The substitution energy and distance to the site's neighbours of point defects in crystals that contain zinc

Below are the substitution energy and distance to the site's neighbours of 13 point defects in crystals that contain zinc. None of these numbers comes from experiment. They were all calculated in MACE at the MACE-MPA-0 level.

\begin{tabular}{lrrrr}
\hline
crystal & crystal structure & defect & substitution energy (eV) & mean distance to neighbours (Å) \\
\hline
Zn2Al3GaO8 & R-3m & In-doped, cell of 28 atoms & 1.192 & 2.0558 \\
ZnGa2S4 & – & In-doped, sheet, cell of 28 atoms & -0.190 & 2.6047 \\
ZnO & zinc blende & Pd-doped, cell of 32 atoms & 4.136 & 2.2007 \\
Zn4BeTe2Se3 & Imm2 & Ga-doped, cell of 30 atoms & 0.623 & 2.5794 \\
ZnSb2O4 & P4\_2/mbc & Cd-doped, cell of 28 atoms & 0.815 & 2.2976 \\
Mg4ZnO5 & R-3m & Cu-doped, cell of 40 atoms & 1.861 & 2.1850 \\
Sr2ZnN2 & I4/mmm & Sc-doped, cell of 25 atoms & -1.076 & 2.3365 \\
KZn2BBr2O3 & R32 & S-doped, cell of 36 atoms & 3.134 & 1.8656 \\
Cu2ZnSnS4 & I-4 & Hg-doped, cell of 32 atoms & 1.439 & 2.5598 \\
KZnP & P6\_3/mmc & Ba-doped, −1\% biaxial strain in the (0001) plane, cell of 24 atoms & -0.737 & 3.4730 \\
ZnSnAs2 & I-42d & Si-doped, cell of 32 atoms & 1.026 & 2.4894 \\
Zn & hcp & Ni-doped, cell of 36 atoms & -0.634 & 2.6818 \\
ZnTe & wurtzite & Ni-doped, cell of 36 atoms & 1.371 & 2.5519 \\
\hline
\end{tabular}

Which crystal has the highest substitution energy? It is Pd-doped ZnO, at 4.136 eV. The lowest belongs to Sc-doped Sr2ZnN2, at -1.076 eV. The substitution energy and the distance to the site's neighbours tend to move in opposite directions in this table. A crystal with a higher substitution energy will most often have a smaller distance to the site's neighbours. A few may break the pattern. Here is a case that breaks the rule. Ga-doped Zn4BeTe2Se3 has a substitution energy of 0.623 eV, Sc-doped Sr2ZnN2 one of -1.076 eV. So the substitution energy is higher for Ga-doped Zn4BeTe2Se3. Its distance to the site's neighbours is 2.5794 Å, though, and that is larger than 2.3365 Å for Sc-doped Sr2ZnN2. We see the same kind of exception for Hg-doped Cu2ZnSnS4 and Cd-doped ZnSb2O4. The substitution energy is higher for Hg-doped Cu2ZnSnS4 (1.439 eV) than for Cd-doped ZnSb2O4 (0.815 eV). The distance to the site's neighbours does not follow. It is larger for Hg-doped Cu2ZnSnS4 (2.5598 Å) than for Cd-doped ZnSb2O4 (2.2976 Å). Now group the crystals. Take the 5 that contain oxygen. Their substitution energy averages 2.228 eV. For the rest, the average is 0.228 eV.